A survey of effective electron mass, Poisson's ratio and longitudinal speed of sound in crystals that contain selenium

For 8 crystals that contain selenium we collect here the effective electron mass, Poisson's ratio and longitudinal speed of sound, obtained from calculations with PBEsol in Quantum ESPRESSO.

\begin{tabular}{lrrrr}
\hline
crystal & structure & electron mass (mₑ) & Poisson's ratio & longitudinal speed of sound (km/s) \\
\hline
LiTaSe2 & P6\_3/mmc & 0.427 & 0.218 & 4.2 \\
Ca4SeS3 & Pm-3m & 0.389 & 0.223 & 6.1 \\
CsKPt4Se6 & R3m & 0.351 & 0.286 & 2.5 \\
NaInSe2 & R-3m & 0.336 & 0.250 & 3.8 \\
Na4SeS & P4/mmm & 0.252 & 0.245 & 4.6 \\
Pb2SeS & P-3m1 & 0.234 & 0.265 & 3.5 \\
ZnCd2Te2Se & P3m1 & 0.051 & 0.338 & 3.5 \\
CdSe & zinc blende & 0.045 & 0.366 & 3.6 \\
\hline
\end{tabular}

The effective electron mass is largest for LiTaSe2 (0.427 mₑ) and smallest for CdSe (0.045 mₑ). There is a general tendency for the Poisson's ratio to be lower where the effective electron mass is larger. The tendency breaks down for CsKPt4Se6 and Na4SeS: CsKPt4Se6 has the larger effective electron mass of the two (0.351 mₑ against 0.252 mₑ), yet its Poisson's ratio (0.286) is higher than that of Na4SeS (0.245).